### Calculated density, mean nearest-neighbour distance and formation energy for crystals that contain molybdenum

Listed here are 9 crystals that contain molybdenum together with their density, mean nearest-neighbour distance and formation energy. The values were computed with PBE in the unnamed plane-wave code. Mean atomic masses follow from the formulas alone and are not part of the computed results.

| crystal | mean atomic mass (u) | density (g/cm³) | mean nearest-neighbour distance (Å) | formation energy (eV/atom) |
|---|---|---|---|---|
| WMo2O9 (Cmmm) | 43.31 | 4.720 | 1.91 | -1.94 |
| MoTe3O12 (P4/m) | 41.92 | 5.209 | 1.92 | -0.96 |
| Ti3MoN2 (Imm2) | 44.59 | 5.894 | 2.03 | -1.06 |
| TiMoN2 (P-6m2) | 42.96 | 7.178 | 2.14 | -0.93 |
| ZrTi2Mo3N6 (P3m1) | 46.57 | 7.541 | 2.15 | -0.89 |
| TiMo5N6 (P-3m1) | 50.97 | 8.453 | 2.15 | -0.36 |
| WMoN2 (P-6m2) | 76.95 | 12.610 | 2.18 | -0.28 |
| WMoSe6 (Cmmm) | 94.20 | 4.766 | 2.47 | 0.12 |
| W2Mo5 (C2/m) | 121.06 | 12.652 | 2.74 | 0.00 |

The mean nearest-neighbour distance ranges from 1.91 Å for WMo2O9 to 2.74 Å for W2Mo5. The data show that a higher formation energy is usually found alongside a larger mean nearest-neighbour distance. An exception is found in Ti3MoN2 and MoTe3O12: the mean nearest-neighbour distance of Ti3MoN2 is larger (2.03 Å against 1.92 Å), but its formation energy of -1.06 eV/atom is lower than the -0.96 eV/atom of MoTe3O12. With a mean nearest-neighbour distance of 1.91 Å, WMo2O9 is close to MoTe3O12 (1.92 Å). The formation energy of the two is nonetheless quite different, -1.94 eV/atom for WMo2O9 and -0.96 eV/atom for MoTe3O12.